Calculated formation energy and mean nearest-neighbour distance for crystals of space group Cm

For 6 crystals of space group Cm I calculated the formation energy and mean nearest-neighbour distance with PET-OMAD-S, using UPET. The results are in the table below. The mean atomic mass needs no calculation and follows directly from each formula.

| crystal | formation energy (eV/atom) | mean atomic mass (u) | mean nearest-neighbour distance (Å) |
|---|---|---|---|
| Si8Sn3C | 0.15 | 49.4 | 2.2252 |
| B4As3P | -0.10 | 37.4 | 2.0126 |
| Zn2CdHgP2BrCl | -0.40 | 77.6 | 2.4041 |
| Pt2Sn2SeS7 | -0.44 | 77.6 | 2.4197 |
| Al7As3P4 | -0.51 | 38.4 | 2.3872 |
| Al3GaIn2N6 | -0.81 | 38.7 | 1.9377 |

The largest mean nearest-neighbour distance in the table belongs to Pt2Sn2SeS7 (2.4197 Å), the smallest to Al3GaIn2N6 (1.9377 Å). Where the mean nearest-neighbour distance is larger, the mean atomic mass is usually higher too.

One case against the trend: for B4As3P the mean nearest-neighbour distance is 2.0126 Å and the mean atomic mass is 37.4 u, for Al3GaIn2N6 the mean nearest-neighbour distance is 1.9377 Å and the mean atomic mass is 38.7 u. The larger mean nearest-neighbour distance here comes with the lower mean atomic mass. For Zn2CdHgP2BrCl the mean nearest-neighbour distance is 2.4041 Å and for Al7As3P4 it is 2.3872 Å, nearly the same, while the mean atomic mass is 77.6 u for Zn2CdHgP2BrCl and 38.4 u for Al7As3P4.